Table of Poisson's ratio, minimum optical phonon frequency and Young's modulus for crystals that contain indium

Here we list Poisson's ratio, minimum optical phonon frequency and Young's modulus for 13 crystals that contain indium. The calculations used MACE-MPA-0+D3(BJ) and were run in MACE 0.3.16. The mean atomic mass is given by the formula of each crystal. It is not a result of the calculations.

```json
[
  {"crystal": "YSc4In2N7", "structure": "Cm", "Poisson's ratio": 0.2273, "mean atomic mass (u)": 43, "min. optical phonon at Γ (cm⁻¹)": 102.6, "Young's modulus (GPa)": 298.6},
  {"crystal": "AlIn2Se3", "structure": "P1", "Poisson's ratio": 0.2523, "mean atomic mass (u)": 82, "min. optical phonon at Γ (cm⁻¹)": 41.4, "Young's modulus (GPa)": 35.8},
  {"crystal": "GaInSe2", "structure": "Pmn2_1", "Poisson's ratio": 0.2549, "mean atomic mass (u)": 86, "min. optical phonon at Γ (cm⁻¹)": 20.5, "Young's modulus (GPa)": 46.5},
  {"crystal": "Ga5In3TeSe7", "structure": "Cm", "Poisson's ratio": 0.2659, "mean atomic mass (u)": 86, "min. optical phonon at Γ (cm⁻¹)": 20.0, "Young's modulus (GPa)": 46.6},
  {"crystal": "In2TeSe", "structure": "Pmn2_1", "Poisson's ratio": 0.2784, "mean atomic mass (u)": 109, "min. optical phonon at Γ (cm⁻¹)": 15.8, "Young's modulus (GPa)": 31.9},
  {"crystal": "InSe", "structure": "P6_3/mmc", "Poisson's ratio": 0.2944, "mean atomic mass (u)": 97, "min. optical phonon at Γ (cm⁻¹)": 16.3, "Young's modulus (GPa)": 36.9},
  {"crystal": "AlIn3O6", "structure": "R3", "Poisson's ratio": 0.3045, "mean atomic mass (u)": 47, "min. optical phonon at Γ (cm⁻¹)": 130.6, "Young's modulus (GPa)": 204.6},
  {"crystal": "LiInI2Br2", "structure": "P2/m", "Poisson's ratio": 0.3069, "mean atomic mass (u)": 89, "min. optical phonon at Γ (cm⁻¹)": 57.4, "Young's modulus (GPa)": 21.2},
  {"crystal": "Al2Ga2InSb5", "structure": "R3m", "Poisson's ratio": 0.3113, "mean atomic mass (u)": 92, "min. optical phonon at Γ (cm⁻¹)": 29.4, "Young's modulus (GPa)": 60.5},
  {"crystal": "Ga3In2As5", "structure": "Cm", "Poisson's ratio": 0.3182, "mean atomic mass (u)": 81, "min. optical phonon at Γ (cm⁻¹)": 49.3, "Young's modulus (GPa)": 67.9},
  {"crystal": "AlGaIn3N5", "structure": "R3m", "Poisson's ratio": 0.3189, "mean atomic mass (u)": 51, "min. optical phonon at Γ (cm⁻¹)": 52.6, "Young's modulus (GPa)": 138.3},
  {"crystal": "Al2InAs3", "structure": "C222", "Poisson's ratio": 0.3332, "mean atomic mass (u)": 66, "min. optical phonon at Γ (cm⁻¹)": 62.3, "Young's modulus (GPa)": 76.0},
  {"crystal": "ScZnInO4", "structure": "R3m", "Poisson's ratio": 0.3420, "mean atomic mass (u)": 41, "min. optical phonon at Γ (cm⁻¹)": 76.9, "Young's modulus (GPa)": 131.7}
]
```

YSc4In2N7 has the highest Young's modulus in the table, 298.6 GPa. LiInI2Br2 has the lowest Young's modulus, 21.2 GPa. In most cases, the Young's modulus is lower where the mean atomic mass is higher. This is a tendency, not a rule. Compare Al2Ga2InSb5 and AlIn2Se3. Al2Ga2InSb5 has the higher mean atomic mass, 92 u against 82 u. But its Young's modulus is higher, 60.5 GPa against 35.8 GPa. The 5 crystals that contain selenium have a mean Young's modulus of 39.5 GPa. The others have a mean of 124.9 GPa.